### Calculated band gap and mean nearest-neighbour distance of crystals that contain gallium

This table holds band gap and mean nearest-neighbour distance for 10 crystals that contain gallium. The calculations used r2SCAN as implemented in the unnamed plane-wave code. The column with mean atomic mass needs no calculation. The formula fixes it.

| crystal | structure | band gap (eV) | mean atomic mass (u) | mean nearest-neighbour distance (Å) |
|---|---|---|---|---|
| LuGaO3 | C2/m | 3.46 | 59 | 1.9068 |
| LiGaS2 | Amm2 | 2.40 | 35 | 2.3356 |
| Y4AlGaN6 | Cm | 2.13 | 45 | 2.0593 |
| HfTiGaCuO6 | R3 | 1.20 | 46 | 1.9376 |
| GaInN2 | P-4m2 | 0.66 | 53 | 2.0170 |
| Al3GaIn2As6 | C2/m | 0.00 | 69 | 2.6454 |
| Ga3Pd7 | C2/m | 0.00 | 95 | 2.5380 |
| SrZn3Ga | I4mm | 0.00 | 71 | 2.7210 |
| Ga2In4Sb5As | P3m1 | 0.00 | 107 | 2.6984 |
| LiGaAs | P6_3/mmc | 0.00 | 51 | 2.7051 |

Where the mean nearest-neighbour distance is larger, the band gap is usually smaller. The trend fails for LiGaS2 and HfTiGaCuO6. LiGaS2 has the larger mean nearest-neighbour distance of the two, 2.3356 Å against 1.9376 Å. Still, its band gap is larger, at 2.40 eV against 1.20 eV. In mean nearest-neighbour distance, LuGaO3 sits at the bottom with 1.9068 Å. SrZn3Ga sits at the top with 2.7210 Å.